Crystals that contain aluminium: density of states near the Fermi level, volume per atom and density

The table lists density of states near the Fermi level, volume per atom and density for 10 crystals that contain aluminium. All values were calculated with PBE in CP2K 2026.2.

| crystal | structure | DOS within 0.2 eV of the Fermi level (states/eV per atom) | volume per atom (Å³) | density (g/cm³) |
|---|---|---|---|---|
| LuAl5 | P6/mmm | 0.54 | 18.77 | 4.57 |
| NbAl | R-3m | 0.72 | 17.51 | 5.68 |
| Al3Ag | C2/m | 0.35 | 16.88 | 4.64 |
| AlCd3Ni3As | Pmm2 | 0.41 | 16.24 | 7.86 |
| Hf4Al2CN | P-3m1 | 0.36 | 16.11 | 10.23 |
| Al3NiCu2 | Fmm2 | 0.44 | 14.83 | 4.98 |
| Al4NiCu2Ag | Pmmm | 0.23 | 13.91 | 5.99 |
| Ti4Al2CN | P-3m1 | 0.45 | 13.61 | 4.14 |
| Al3WN4 | P2/m | 0.26 | 9.17 | 7.26 |
| Al3WN4 | P-6m2 | 0.22 | 9.12 | 7.30 |

Sorting by density of states near the Fermi level gives a rough picture of the volume per atom. Crystals with a higher density of states near the Fermi level mostly also have a larger volume per atom. Ti4Al2CN and Al3Ag are an example of an exception. Although the density of states near the Fermi level of Ti4Al2CN is higher, at 0.45 states/eV per atom against 0.35 states/eV per atom, its volume per atom is smaller, at 13.61 Å³ against 16.88 Å³. The mean volume per atom is 12.00 Å³ for the 4 crystals that contain nitrogen and 16.36 Å³ for all others. The volume per atom is largest for LuAl5 (18.77 Å³) and smallest for Al3WN4 (P-6m2) (9.12 Å³).